Using SIESTA at the vdW-DF-C09 level, we calculated the minimum direct gap and volume per atom of 11 crystals of two elements. The results are tabulated below. Unlike the other columns, the mean atomic mass requires no calculation, as it is fixed by the formula.

| crystal | minimum direct gap (eV) | mean atomic mass (u) | volume per atom (Å³) |
|---|---|---|---|
| GaSe (P6_3mc) | 0.7 | 74.3 | 24.83 |
| SnC (zinc blende) | 0.8 | 65.4 | 16.48 |
| ZnO (zinc blende) | 0.8 | 40.7 | 11.80 |
| GeS (wurtzite) | 1.0 | 52.3 | 24.92 |
| CdP2 (Pna2_1) | 1.8 | 58.1 | 22.85 |
| Al2O3 (P3_121) | 3.3 | 20.4 | 11.86 |
| ZrO2 (fluorite) | 3.7 | 41.1 | 10.91 |
| ZrO2 (I4_1/amd) | 4.0 | 41.1 | 14.31 |
| Si3N4 (I-43d) | 4.1 | 20.0 | 9.77 |
| SiC (zinc blende) | 4.5 | 20.0 | 10.58 |
| SrBr2 (rutile) | 4.8 | 82.5 | 36.80 |

At 36.80 Å³, the volume per atom of SrBr2 is the largest in the set. At the other end, Si3N4 has a volume per atom of 9.77 Å³. There is a broad tendency for a larger volume per atom to go with a higher mean atomic mass. The tendency does not hold for GeS and SnC. The volume per atom is 24.92 Å³ for GeS and 16.48 Å³ for SnC, while the mean atomic mass is 52.3 u and 65.4 u respectively, so the mean atomic mass of GeS is lower. The 4 crystals that contain oxygen have a mean volume per atom of 12.22 Å³, compared with 20.89 Å³ for the rest.